## Computed band gaps for a set of crystals of four elements

Calculated values (G0W0@PBE, VASP 6.6.1) of the band gaps for 9 crystals of four elements follow. Structures had been relaxed with PBEsol before these calculations. Mean atomic mass comes from the formula alone, not from the calculations.

```
crystal     structure  mean atomic mass (u)  band gap (eV)
SnBN2Cl         I-4m2                 38.60          2.044
Sc2GaInN4        Pmm2                 41.31          2.709
Al2GaInS6          Pm                 43.09          2.756
Na2Li2TeSe        R3m                 44.41          3.616
MgCdSn2O6          R3                 47.01          3.221
Al3SbAsP         Imm2                 51.43          1.724
Sr2ZrHfO6      P4/mmm                 54.09          5.038
Cs2NaLaCl6      Fm-3m                 64.04          7.748
CsSrBrCl2        P4mm                 74.27          7.207
```

- Band gap ranges from 1.724 eV for Al3SbAsP to 7.748 eV for Cs2NaLaCl6.
- Band gap and mean atomic mass tend to rise together in this table.
- Al2GaInS6 goes against this: its band gap is larger than that of Al3SbAsP (2.756 eV against 1.724 eV), yet its mean atomic mass is lower (43.09 u against 51.43 u).
- Averaged over the 3 crystals that contain chlorine, the band gap is 5.666 eV. For the remaining crystals it is 3.177 eV.